**Table of maximum zone-centre phonon frequency without LO shift, minimum optical phonon frequency and mean nearest-neighbour distance for crystals of space group Amm2**

The table covers 12 crystals of space group Amm2. Their maximum zone-centre phonon frequency without LO shift, minimum optical phonon frequency and mean nearest-neighbour distance were not measured but calculated, using PBE as implemented in VASP.

```
crystal     max. phonon at Γ, no LO shift (cm⁻¹)  min. optical phonon at Γ (cm⁻¹)  mean nearest-neighbour distance (Å)
YbScSi2                                      384                           130.54                               2.6547
Zr3Ru2WSi3                                   401                           121.31                               2.5892
Li2TaNbO6                                    861                            73.85                               1.9117
Al3InP4                                      421                            67.95                               2.4021
KLaTi2O6                                     709                            58.99                               2.0657
Mg2ZnCdO4                                    575                            54.41                               2.0060
ZrTiGe2                                      266                            50.56                               2.6703
Ga4SbAsP2                                    329                            50.24                               2.4490
MgCd3Te4                                     240                            26.77                               2.8427
CdHg3SeS3                                    261                            21.38                               2.5993
GePN3                                       1067                           -37.81                               1.6941
HfGeO3                                       607                          -215.03                               1.9636
```

Where the mean nearest-neighbour distance was larger, the maximum zone-centre phonon frequency without LO shift was mostly lower. An example that did not follow was YbScSi2 against Ga4SbAsP2. The mean nearest-neighbour distance was 2.6547 Å for YbScSi2 and 2.4490 Å for Ga4SbAsP2, yet the maximum zone-centre phonon frequency without LO shift of YbScSi2 (384 cm⁻¹) was higher than that of Ga4SbAsP2 (329 cm⁻¹). The mean nearest-neighbour distance ranged from 1.6941 Å for GePN3 to 2.8427 Å for MgCd3Te4. The table recorded imaginary phonon frequencies as negative values. Their presence meant that the structure, in this form, was not stable.